Worked example: ionisation energy, band gap, surface energy and electron affinity of films with (110) faces

Consider the following 7 films with (110) faces. Their ionisation energy, band gap, surface energy and electron affinity were calculated using the unnamed code at the HSE06 level, and the results are given in the table.

| crystal | crystal structure | film | ionisation energy (eV) | band gap (eV) | surface energy (J/m²) | electron affinity (eV) |
|---|---|---|---|---|---|---|
| ZrO2(110) | P2_1/c | 3.6 Å | 7.5 | 5.41 | 1.084 | 2.1 |
| ScTaO4(110) | P2/c | 7.3 Å | 7.7 | 5.07 | 1.434 | 2.7 |
| Cs4TlCl5(110) | I4 | 7.6 Å | 5.7 | 4.94 | 0.153 | 0.7 |
| NbBiO4(110) | Cmc2_1 | 11.3 Å | 7.3 | 3.87 | 0.428 | 3.4 |
| Cd2SeS(110) | I-42d | 6.3 Å | 6.3 | 2.50 | 0.383 | 3.8 |
| Mg2SbN3(110) | Cmc2_1 | 10.2 Å | 6.2 | 2.36 | 1.761 | 3.8 |
| MgHgTe2(110) | I-42d | 11.4 Å | 5.8 | 2.08 | 0.234 | 3.7 |

As a general tendency, where the electron affinity is larger, the band gap is smaller. This does not hold for every pair. Although the electron affinity of Cd2SeS(110) (3.8 eV) is larger than that of MgHgTe2(110) (3.7 eV), the band gap of Cd2SeS(110) is larger: 2.50 eV against 2.08 eV. The band gap is largest for ZrO2(110) (5.41 eV) and smallest for MgHgTe2(110) (2.08 eV). Averaged over the 3 crystals that contain oxygen, the band gap comes to 4.78 eV, compared with 2.97 eV for the rest.